For 14 point defects in crystals that contain carbon, maximum shift of a host atom and outward shift of the neighbours were calculated with GFN1-xTB in tblite 0.8.0. The table sums up what came out.

\begin{tabular}{lrrrr}
\hline
crystal & crystal structure & defect & max. shift of a host atom (Å) & mean outward shift of neighbours (Å) \\
\hline
Ti2CN & R-3m & N-on-C antisite, +1.5\% biaxial strain in the (0001) plane, cell of 28 atoms & 0.0 & 0.008 \\
Si2GeC & R3m & Ge-on-Si antisite (4-fold site), +0.5\% biaxial strain in the (0001) plane, cell of 28 atoms & 0.1 & 0.060 \\
TiVC2 & R-3m & V vacancy, cell of 27 atoms & 0.1 & 0.056 \\
Ti6CN5 & Cmmm & Ti vacancy (site 4 of 4), cell of 23 atoms & 0.1 & 0.073 \\
HfTi3CN3 & R3m & Hf vacancy, cell of 31 atoms & 0.1 & 0.079 \\
HfTi3C2N2 & Pmmm & N vacancy (next to 2 Hf and 4 Ti), cell of 31 atoms & 0.1 & -0.022 \\
Si4PbC5 & R3m & Pb-on-Si antisite (site 4 of 4), cell of 30 atoms & 0.3 & 0.262 \\
SiGe4C5 & Cm & Si-on-C antisite (site 1 of 5), cell of 30 atoms & 0.3 & 0.258 \\
TaSi5C6 & P3m1 & Si-on-Ta antisite, cell of 48 atoms & 0.3 & -0.258 \\
Ge3C & P-4m2 & Ge vacancy (next to 2 C and 2 Ge), cell of 31 atoms & 0.3 & 0.011 \\
Si4GeSnC4 & P3m1 & Si vacancy (site 1 of 4), cell of 29 atoms & 0.3 & 0.074 \\
Si6Ge5C & Pmm2 & C vacancy, cell of 47 atoms & 0.4 & 0.041 \\
Ti4C3 & C2/m & C vacancy (5-fold site), +3\% biaxial strain in the (10-10) plane, cell of 27 atoms & 0.6 & -0.071 \\
TiSi4C5 & P3m1 & Si vacancy (site 1 of 4), cell of 39 atoms & 1.1 & 0.261 \\
\hline
\end{tabular}

Of all the crystals listed, the Pb-on-Si antisite in Si4PbC5 has the largest outward shift of the neighbours (0.262 Å) and the Si-on-Ta antisite in TaSi5C6 the smallest (-0.258 Å). There is no obvious pattern connecting maximum shift of a host atom with outward shift of the neighbours in the table.